## Point defects in crystals that contain antimony and their calculated defect formation energy, outward shift of the neighbours and maximum shift of a host atom

For 11 point defects in crystals that contain antimony, we calculated the defect formation energy, outward shift of the neighbours and maximum shift of a host atom with PBEsol, using VASP 6.6.1. The results are collected in the table below.

```
crystal,crystal structure,defect,defect formation energy (eV),mean outward shift of neighbours (Å),max. shift of a host atom (Å)
Ga2In2SbP3,Cmm2,"Sb-on-Ga antisite, cell of 32 atoms",1.69,0.20,0.38
Ga5Sb2As3,Cm,"Sb-on-As antisite (site 1 of 3), cell of 30 atoms",0.42,0.13,0.15
Al3SbAs2,I-4m2,"Al-on-As antisite, cell of 30 atoms",3.34,0.08,0.19
Bi2Sb2Te5Se,–,"Te-on-Bi antisite, sheet, cell of 20 atoms",1.09,0.04,0.45
Ga6Sb3AsP2,P3m1,"Ga-on-P antisite (site 1 of 2), cell of 36 atoms",1.67,0.02,0.07
AlGa2InSb4,Cm,"Al-on-Ga antisite (site 1 of 2), cell of 32 atoms",0.02,0.02,0.02
InSb,I-4m2,"Sb-on-In antisite, cell of 32 atoms",0.25,0.01,0.04
GeSb2Te4,R-3m,"Te vacancy (next to 3 Ge and 3 Te), cell of 27 atoms",1.00,0.00,0.14
BiSb3Te2Se4,–,"Bi-on-Se antisite (site 2 of 4), sheet, cell of 20 atoms",1.02,-0.02,0.11
InAlSb2,P3m1,"Al vacancy, cell of 35 atoms",2.06,-0.38,1.13
In3SbPN,P3m1,"P vacancy, cell of 23 atoms",1.35,-0.38,0.44
```

In general, the maximum shift of a host atom is larger where the defect formation energy is higher, with some exceptions. An example that departs from the trend is the Al-on-As antisite in Al3SbAs2. Its defect formation energy of 3.34 eV lies above the 1.09 eV of the Te-on-Bi antisite in Bi2Sb2Te5Se, yet its maximum shift of a host atom is smaller: 0.19 Å against 0.45 Å. The same kind of deviation appears for the Ga-on-P antisite in Ga6Sb3AsP2 relative to the Sb-on-As antisite in Ga5Sb2As3, since the Ga-on-P antisite in Ga6Sb3AsP2 combines a higher defect formation energy (1.67 eV, compared with 0.42 eV) with a smaller maximum shift of a host atom (0.07 Å, compared with 0.15 Å). Of all entries, the Al vacancy in InAlSb2 shows the largest maximum shift of a host atom and the Al-on-Ga antisite in AlGa2InSb4 the smallest, at 1.13 Å and 0.02 Å respectively.

Defect energies are for neutral defects, with atoms exchanged with the pure elements.